Listed below are 11 crystals that contain lead with their band gaps, calculated in GPAW at the LDA level. The structures used here come from a prior relaxation with PBEsol. The calculations do not determine the mean atomic mass, which the formula gives.

```
crystal     structure  mean atomic mass (u)  band gap (eV)
CaZrTiPbO6       Amm2                  48.2           2.52
PbZrO3           P4mm                  69.3           2.08
PbTiO3           P4mm                  60.6           1.62
Cd5PbS6          P3m1                  80.1           0.99
GePb2Te3         P3m1                 145.0           0.39
PbS         rock salt                 119.6           0.24
Pb2SeS           P2/m                 131.4           0.19
CdPb2Te2S       P-3m1                 135.7           0.15
Pb3Sb              Pm                 185.8           0.00
Sc4HgPb         P-6m2                  97.9           0.00
Ge3Pb            P3m1                 106.3           0.00
```

Averaged over the 3 crystals that contain oxygen, the band gap is 2.07 eV. For the remaining crystals it is 0.24 eV. Crystals with a higher mean atomic mass tend to have a smaller band gap. The tendency does not hold for GePb2Te3 compared with Sc4HgPb. Although the mean atomic mass of GePb2Te3 is higher, at 145.0 u against 97.9 u, its band gap of 0.39 eV is larger than the 0.00 eV of Sc4HgPb.